This table covers 15 crystals that contain magnesium. It shows minimum optical phonon frequency, elastic constant C12, shear modulus and elastic constant C44. These were computed with PET-OMat-S, using UPET 0.3.1.

```
crystal,min. optical phonon at Γ (cm⁻¹),C12 (GPa),shear modulus (GPa),C44 (GPa)
La2Mg17 (R-3m),62,22.5,24.37,21.51
MgZn2Se3 (I-4m2),63,23.7,22.89,30.07
Mg4TeSeS2 (P-4m2),32,26.7,14.31,20.03
Mg10InPb (P-62m),43,26.9,11.66,10.80
Mg2Zn5Te6S (R3m),20,28.8,17.40,14.74
Mg5TeSe2S2 (R3m),32,35.8,15.58,13.10
MgCuS2 (P-4m2),100,43.5,11.17,13.98
MgSc4MnSe8 (F-43m),63,48.4,20.40,27.00
MgZrTlAg (F-43m),86,67.5,20.60,35.34
MgNbPt2 (P4/mmm),87,70.1,85.11,108.81
MgAlAg2 (Heusler),90,72.1,25.56,50.86
MgCoO2 (R-3m),219,78.2,102.40,95.54
Y2MgC2 (P-6m2),84,81.2,23.23,8.66
Mg2Co3Ni3C2 (P-4m2),110,103.8,80.34,60.04
CaMgTa2N4 (I-4m2),90,108.2,138.21,101.27
```

Compare elastic constant C12 and minimum optical phonon frequency. In most cases, the crystal with the higher elastic constant C12 also has the higher minimum optical phonon frequency. The tendency does not hold for Y2MgC2 and MgCuS2. The elastic constant C12 is 81.2 GPa for Y2MgC2 and 43.5 GPa for MgCuS2. The minimum optical phonon frequency is 84 cm⁻¹ for Y2MgC2 and 100 cm⁻¹ for MgCuS2, so lower for Y2MgC2. The highest minimum optical phonon frequency in the table belongs to MgCoO2. The lowest belongs to Mg2Zn5Te6S.